For 9 point defects in crystals that contain tantalum, the maximum gap near the Fermi level and maximum atomic spin moment given below were calculated with SCAN using VASP 6.6.1. A relaxation with r2SCAN preceded these calculations and supplied the crystal structures.

| crystal | crystal structure | defect | max. gap near the Fermi level (eV) | max. spin moment of an atom (μB) |
|---|---|---|---|---|
| K3TaO8 | I-42m | K vacancy (4-fold site), cell of 23 atoms | 3.8 | 0.110 |
| Sc2TaNbO8 | P2 | Cd-doped, cell of 24 atoms | 4.0 | 0.144 |
| LaYTa2O8 | C2 | Zr-doped, cell of 24 atoms | 4.4 | 0.201 |
| Ta3NbN4O4 | Cm | 25% C | 0.9 | 0.330 |
| Ta2O5 | C2/c | H interstitial, cell of 29 atoms | 3.4 | 0.375 |
| LuYTa2O8 | C2 | W-doped, cell of 24 atoms | 2.9 | 0.732 |
| Y2TaNbO8 | C2 | H interstitial, cell of 25 atoms | 3.3 | 0.808 |
| ScTaO4 | P2/c | Mo-doped, cell of 24 atoms | 2.4 | 0.810 |
| TaAlO4 | Pbcn | Ta vacancy, cell of 47 atoms | 1.9 | 0.997 |

The Ta vacancy in TaAlO4 shows the largest maximum atomic spin moment in the table (0.997 μB), while the K vacancy in K3TaO8 shows the smallest maximum atomic spin moment (0.110 μB). Where the maximum gap near the Fermi level is larger, the maximum atomic spin moment is usually smaller. One departure from the trend concerns the H interstitial in Y2TaNbO8 and Ta3NbN4O4 with 25% C. The maximum gap near the Fermi level is 3.3 eV for the H interstitial in Y2TaNbO8 and 0.9 eV for Ta3NbN4O4 with 25% C, while the maximum atomic spin moment is 0.808 μB and 0.330 μB respectively, so the maximum atomic spin moment of the H interstitial in Y2TaNbO8 is larger.